Computed formation energy, elastic constant C44 and band gap, crystals that contain strontium

This table gives calculated formation energy, elastic constant C44 and band gap of 17 crystals that contain strontium. The calculations were done with PBE in SIESTA. Mean atomic masses are taken from the formulas, not from the calculations.

| crystal | formation energy (eV/atom) | C44 (GPa) | band gap (eV) | mean atomic mass (u) |
|---|---|---|---|---|
| SrTi2SnO6 (Fm-3m) | -2.80 | 104.8 | 1.508 | 39.81 |
| SrCdF4 (R-3m) | -3.17 | 36.0 | 3.976 | 46.00 |
| SrLi2Ga2 (I4/mmm) | -0.34 | 11.9 | 0.000 | 48.19 |
| SrMg2Bi2 (P-3m1) | -0.62 | 24.8 | 0.415 | 110.84 |
| Sr2ZrPbO6 (Fm-3m) | -2.57 | 43.4 | 2.028 | 56.97 |
| SrPbO2 (P4/mmm) | -2.00 | 42.8 | 0.430 | 81.70 |
| Ba4Sr (I4/m) | -0.01 | 16.7 | 0.000 | 127.39 |
| SrMgS2 (R-3m) | -1.86 | 39.4 | 2.696 | 44.01 |
| Sr4Sb2O (I4/mmm) | -1.70 | 23.6 | 1.143 | 87.14 |
| SrLi4Te2Br2 (P4/mmm) | -1.36 | 1.4 | 2.360 | 58.93 |
| Sr4As2O (I4/mmm) | -1.76 | 29.5 | 1.330 | 73.76 |
| SrLi4S2Br2 (P4/mmm) | -1.64 | 9.4 | 2.697 | 37.70 |
| SrZrO3 (cubic perovskite) | -3.35 | 74.7 | 3.211 | 45.37 |
| SrTi2PbO6 (Fm-3m) | -2.84 | 107.4 | 1.855 | 48.65 |
| SrMgF4 (R-3m) | -3.70 | 44.3 | 5.601 | 31.32 |
| SrLi4Se2Br2 (P4/mmm) | -1.57 | 6.7 | 2.760 | 48.13 |
| SrZnO2 (P4/mmm) | -1.90 | 60.1 | 0.000 | 46.25 |

No crystal in the table exceeds the elastic constant C44 of SrTi2PbO6, 107.4 GPa, and none falls below that of SrLi4Te2Br2, 1.4 GPa. Most crystals with a higher formation energy have a lower elastic constant C44, with some exceptions. SrZnO2 and SrCdF4 go against this. SrZnO2 has the higher formation energy (-1.90 eV/atom against -3.17 eV/atom), yet its elastic constant C44, 60.1 GPa, is higher than that of SrCdF4, 36.0 GPa.